The table lists the density and volume per atom of 16 crystals of space group C2/m that contain nitrogen, calculated with MACE-MPA-0+D3(BJ) in MACE.

| crystal | density (g/cm³) | volume per atom (Å³) |
|---|---|---|
| SnH4N2F2 | 3.6 | 9.64 |
| ScAlN2 | 4.2 | 9.86 |
| Sc4AlGaN6 | 4.8 | 10.42 |
| Sc3Ga2N5 | 5.4 | 10.51 |
| Sc4AlInN6 | 5.1 | 10.95 |
| Sc2AlIn2N5 | 6.1 | 11.26 |
| YSc6N7 | 4.6 | 11.70 |
| AlIn4N5 | 7.8 | 11.81 |
| Y2Sc2AlN5 | 5.1 | 11.96 |
| YSc2In3N6 | 6.7 | 12.51 |
| LaSc4InN6 | 5.7 | 12.56 |
| Y2InN3 | 6.7 | 13.81 |
| Y3InN4 | 6.5 | 14.00 |
| HfWN2O2 | 8.2 | 14.21 |
| ZrWN2O2 | 6.5 | 14.35 |
| La3Sc2N5 | 6.3 | 15.24 |

The volume per atom mostly rises with the density: a higher density tends to mean a larger volume per atom. AlIn4N5 and La3Sc2N5 run against this: AlIn4N5 has the higher density (7.8 g/cm³ against 6.3 g/cm³), yet its volume per atom is smaller (11.81 Å³ against 15.24 Å³).

A crystal's density in g/cm³ equals 1.6605 times its mean atomic mass in u over its volume per atom in Å³. The mean density is 5.4 g/cm³ among the 10 crystals that contain scandium and 6.5 g/cm³ among the rest. HfWN2O2 has the highest density, 8.2 g/cm³, and SnH4N2F2 the lowest, 3.6 g/cm³.